**Table of band gap, volume per atom and maximum atomic spin moment: crystals that contain barium**

For 8 crystals that contain barium, the band gap, volume per atom and maximum atomic spin moment given here were computed at the PBE level using CP2K. The mean atomic mass column follows from the formula of each crystal and is included for reference.

```
crystal            structure  mean atomic mass (u)  band gap (eV)  volume per atom (Å³)  max. spin moment of an atom (μB)
BaTiFe2O6                 R3                 39.29            0.9                 12.22                             3.927
BaZrFe2O6                 R3                 43.62            1.1                 12.79                             3.950
BaCrO3      cubic perovskite                 47.46            0.0                 12.48                             2.188
Ba2ZrVO6              P4/mmm                 51.28            0.0                 13.97                             1.109
Ba2NiMoO6              Fm-3m                 52.53            1.2                 13.57                             1.633
Ba2ZnOsO6              Fm-3m                 62.63            0.0                 13.83                             1.301
BaRuSnPbO6               I-4                 66.03            0.0                 14.12                             1.499
Ba2IrBiO6              Fm-3m                 77.19            0.0                 16.00                             1.160
```

In general, the mean atomic mass rises with the volume per atom, though not in every case. The trend does not hold for BaZrFe2O6 and BaCrO3. Although the volume per atom of BaZrFe2O6 is larger (12.79 Å³ compared with 12.48 Å³), its mean atomic mass of 43.62 u is lower than the 47.46 u of BaCrO3. The volumes per atom range from 12.22 Å³ for BaTiFe2O6 to 16.00 Å³ for Ba2IrBiO6. Whether all of these crystals can actually be made is not shown by such calculations, and some are known only on paper.